**Crystals that contain silicon, calculated Poisson's ratio and estimated Vickers hardness**

Each row gives Poisson's ratio and estimated Vickers hardness for one of 10 crystals that contain silicon. The values come from PET-OMAD-S calculations in UPET.

| crystal | structure | Poisson's ratio | estimated Vickers hardness (GPa) |
|---|---|---|---|
| SiSn8C | Imm2 | 0.3583 | 3 |
| SiSn3 | P-4m2 | 0.3119 | 3 |
| Si3C | P-3m1 | 0.3064 | 8 |
| Si5Sn | I-4m2 | 0.2876 | 6 |
| Si5Ge4Sn3 | P3m1 | 0.2860 | 5 |
| Si2Ge3Sn | Cmc2_1 | 0.2646 | 6 |
| Si7C | Amm2 | 0.2523 | 9 |
| Si7C3 | Imm2 | 0.2441 | 13 |
| SiC | zinc blende | 0.1811 | 26 |
| SiC | P6_3mc | 0.1761 | 27 |

For SiSn8C the Poisson's ratio is 0.3583, the highest value here. For SiC (P6_3mc) it is 0.1761, the lowest value. In most cases, the crystal with the higher Poisson's ratio has the lower estimated Vickers hardness. The tendency does not hold for Si3C and Si5Ge4Sn3. Here Si3C has the higher Poisson's ratio, 0.3064 against 0.2860, but a higher estimated Vickers hardness, 8 GPa against 5 GPa. Mean Poisson's ratio: 0.3017 for the 5 crystals that contain tin, 0.2320 for the rest.